Crystals that contain gallium: Debye temperature, bulk modulus and density

Calculations with MACE-MPA-0 in MACE 0.3.16 give the Debye temperature, bulk modulus and density of 13 crystals that contain gallium, collected in the table below. No calculation was needed for the mean atomic mass, which the formula determines.

```
crystal	structure	elastic Debye temperature (K)	mean atomic mass (u)	bulk modulus (GPa)	density (g/cm³)
AlGaFe2	P4/mmm	425	52.10	125.89	7.16
GaIn5AsN5	Cm	321	65.73	100.70	6.39
LiGa2Cd	P2/m	125	64.70	36.67	5.81
Sc4GaInN6	Pm	654	37.37	185.04	5.44
GaCd2AgSe4	I-42m	177	89.79	42.01	5.32
Nb2Al5Ga	C222	611	48.81	160.33	5.24
AlGa3Sb3As	P3m1	253	84.54	52.36	4.95
YSc4GaN6	P2/m	690	35.21	174.15	4.94
Sc2GaN3	P-6m2	566	33.61	146.40	4.37
GaInP2	R3m	325	61.62	70.28	4.28
AlGaSbP	Pmm2	322	62.36	65.70	4.17
ScAl3Ga2B2N8	Cm	771	24.94	193.50	4.16
AlGa	Aem2	245	48.35	57.40	4.06
```

- ScAl3Ga2B2N8 tops the list for Debye temperature with 771 K, while LiGa2Cd comes last with 125 K.
- By and large, the higher the Debye temperature, the higher the bulk modulus.
- Not every pair fits. With a Debye temperature of 253 K, AlGa3Sb3As is ahead of AlGa at 245 K, but its bulk modulus of 52.36 GPa is lower than the 57.40 GPa of AlGa.
- On average, the Debye temperature comes to 670 K for the 4 crystals that contain scandium, and to 312 K for the rest.